### Results for crystals that contain iron: mean nearest-neighbour distance, net spin moment per atom and formation energy

This step of the workflow collects the mean nearest-neighbour distance, net spin moment per atom and formation energy of 13 crystals that contain iron, each calculated with PBEsol using VASP 6.6.1.

```
crystal               mean nearest-neighbour distance (Å)  net moment per atom (μB)  formation energy (eV/atom)
Fe12CoNiPt2 (I4/mmm)                                2.457                       2.2                       -0.01
Mn2Fe3Co3 (R-3m)                                    2.414                       2.1                        0.05
MnFe6Co (P4/mmm)                                    2.412                       2.0                        0.03
MnFe6Ni (P4/mmm)                                    2.418                       2.0                        0.08
Fe4Ni3 (I4mm)                                       2.439                       1.6                        0.00
MnFe2Co2Ni7 (P-4m2)                                 2.443                       1.3                       -0.06
NbFe3 (Fm-3m)                                       2.518                       1.3                       -0.08
CrFeCu2Sb2 (P4mm)                                   2.643                       1.0                        0.25
FePd3 (C2/m)                                        2.649                       1.0                       -0.05
FeCoS2 (R-3m)                                       2.316                       0.8                       -0.19
TaFePb2O6 (P4/mmm)                                  2.107                       0.4                       -1.84
Rb2FeO4 (Cmcm)                                      1.995                       0.3                       -1.45
Ba3FeN3 (P6_3/m)                                    2.188                       0.0                       -0.66
```

At 2.2 μB, the net spin moment per atom of Fe12CoNiPt2 is the largest in this set, while Ba3FeN3 has the smallest net spin moment per atom, 0.0 μB. Across most of the table, the crystals with a higher formation energy are also the ones with a larger net spin moment per atom. One exception is CrFeCu2Sb2 compared with Fe12CoNiPt2: its formation energy is higher, 0.25 eV/atom against -0.01 eV/atom, but its net spin moment per atom of 1.0 μB is smaller than the 2.2 μB of Fe12CoNiPt2. If only the 4 crystals that contain manganese are considered, the mean net spin moment per atom is 1.9 μB. The remaining crystals give a mean of 1.0 μB.

It should be kept in mind that some of these crystals exist only on paper, and calculations of this kind cannot show whether all of them can be made.